The minimum direct gaps listed here for 16 crystals that contain phosphorus are calculated values (PBE+D4, CP2K 2026.2). Before the property calculations, each structure was relaxed with PBEsol. The mean atomic mass follows directly from each formula and is not an output of the calculations.

<table>
<tr><th>crystal</th><th>structure</th><th>minimum direct gap (eV)</th><th>mean atomic mass (u)</th></tr>
<tr><td>Al2AsP</td><td>Cm</td><td>1.8</td><td>40</td></tr>
<tr><td>AlIn3P4</td><td>R3m</td><td>1.1</td><td>62</td></tr>
<tr><td>Al3InP4</td><td>Pm</td><td>1.8</td><td>40</td></tr>
<tr><td>Ca4P2O</td><td>I4/mmm</td><td>1.5</td><td>34</td></tr>
<tr><td>AlGa4InAs2P4</td><td>Cm</td><td>1.2</td><td>58</td></tr>
<tr><td>Na3As2PI2</td><td>Fmm2</td><td>1.1</td><td>63</td></tr>
<tr><td>Na3As2PBr2</td><td>Fmm2</td><td>0.9</td><td>51</td></tr>
<tr><td>GaIn6P7</td><td>R3m</td><td>0.5</td><td>70</td></tr>
<tr><td>AlGa2P3</td><td>I-4m2</td><td>1.8</td><td>43</td></tr>
<tr><td>In3AsP2</td><td>I-4m2</td><td>0.3</td><td>80</td></tr>
<tr><td>Al2InAs2P</td><td>Cm</td><td>1.4</td><td>58</td></tr>
<tr><td>Al5Ga2InAs6P2</td><td>Pm</td><td>1.3</td><td>56</td></tr>
<tr><td>InP</td><td>zinc blende</td><td>0.7</td><td>73</td></tr>
<tr><td>Al3InAs3P</td><td>Pm</td><td>1.3</td><td>56</td></tr>
<tr><td>Ga2AsP</td><td>Cm</td><td>1.1</td><td>61</td></tr>
<tr><td>Al5As3P2</td><td>Imm2</td><td>1.5</td><td>42</td></tr>
</table>

On the whole, the mean atomic mass is lower for crystals whose minimum direct gap is larger. Not every pair fits. Although the minimum direct gap of AlGa4InAs2P4 is larger than that of Na3As2PBr2 (1.2 eV, 0.9 eV), its mean atomic mass, 58 u, is higher than the 51 u of Na3As2PBr2. The 9 crystals that contain aluminium have a mean minimum direct gap of 1.5 eV, the others one of 0.9 eV.